I calculated the shortest interatomic distance and density of 20 crystals of the CsCl type with PBEsol, using the unnamed plane-wave code, and the values are collected in the table below. Unlike the other columns, the mean atomic mass needs no calculation. The formula determines it.

| crystal | shortest distance (Å) | mean atomic mass (u) | density (g/cm³) |
|---|---|---|---|
| BeCo | 2.223 | 34.0 | 6.7 |
| BeRh | 2.385 | 56.0 | 8.9 |
| GaNi | 2.488 | 64.2 | 9.0 |
| FeAs | 2.515 | 65.4 | 8.9 |
| TiFe | 2.526 | 51.9 | 6.9 |
| CuPd | 2.565 | 85.0 | 10.9 |
| TiNi | 2.573 | 53.3 | 6.8 |
| AlRh | 2.574 | 64.9 | 8.2 |
| GaIr | 2.615 | 131.0 | 15.8 |
| MgRh | 2.671 | 63.6 | 7.2 |
| ZnAg | 2.700 | 86.6 | 9.5 |
| TiPd | 2.713 | 77.1 | 8.3 |
| MgPd | 2.722 | 65.4 | 7.0 |
| TiAs | 2.729 | 61.4 | 6.5 |
| TaAs | 2.752 | 127.9 | 13.2 |
| AlAu | 2.752 | 112.0 | 11.6 |
| NbAs | 2.754 | 83.9 | 8.7 |
| InPd | 2.813 | 110.6 | 10.7 |
| CoBi | 2.864 | 134.0 | 12.3 |
| SnSb | 3.237 | 120.2 | 7.6 |

Of all the crystals here, SnSb has the largest shortest interatomic distance, 3.237 Å, and BeCo the smallest shortest interatomic distance, 2.223 Å. As far as I can see, mean atomic mass and shortest interatomic distance tend to rise together here. I'd point out CuPd and TiAs as a counterexample. CuPd has a mean atomic mass of 85.0 u and TiAs one of 61.4 u, while their shortest interatomic distances are 2.565 Å and 2.729 Å, so the shortest interatomic distance of CuPd is smaller. The same happens with GaIr and NbAs. The mean atomic mass is 131.0 u for GaIr and 83.9 u for NbAs, so the mean atomic mass of GaIr is higher, and still the shortest interatomic distance of GaIr (2.615 Å) is smaller than that of NbAs (2.754 Å).